## Volume per atom, formation energy and density of crystals that contain iridium

Here we have 11 crystals that contain iridium. For each one, the volume per atom, formation energy and density were calculated with PET-MAD-S 1.6 in UPET 0.3.1.

```
crystal   structure  volume per atom (Å³)  formation energy (eV/atom)  density (g/cm³)
PtIr3      P6_3/mmc                 14.55                      0.1412             22.0
PtIr           R-3m                 14.77                      0.0836             21.8
IrRu           C2/m                 13.91                     −0.0086             17.5
NbIr         P4/mmm                 15.98                     −0.5816             14.8
ZrGa3Ir4      Im-3m                 15.00                     −0.5680             14.8
PtIrGe2      Pmn2_1                 16.05                     −0.4225             13.8
PtIrSiGe     Pmn2_1                 15.29                     −0.5766             13.2
TaIrSi2      Pmn2_1                 14.28                     −0.4068             12.5
NbCu2Ir      P4/mmm                 14.08                     −0.0622             12.2
HfIrSi2      Pmn2_1                 15.09                     −0.6862             11.7
MgZrAlIr      F-43m                 16.77                     −0.6224              8.3
```

The volume per atom and the formation energy tend to go opposite ways. A larger volume per atom usually comes with a lower formation energy. There can be exceptions. PtIrGe2 and HfIrSi2 break the pattern. The volume per atom of PtIrGe2 is larger: 16.05 Å³ against 15.09 Å³. But its formation energy is higher: −0.4225 eV/atom against −0.6862 eV/atom. Here is another exception. PtIr3 has the larger volume per atom, 14.55 Å³ against 13.91 Å³ for IrRu. Still, its formation energy is higher: 0.1412 eV/atom against −0.0086 eV/atom.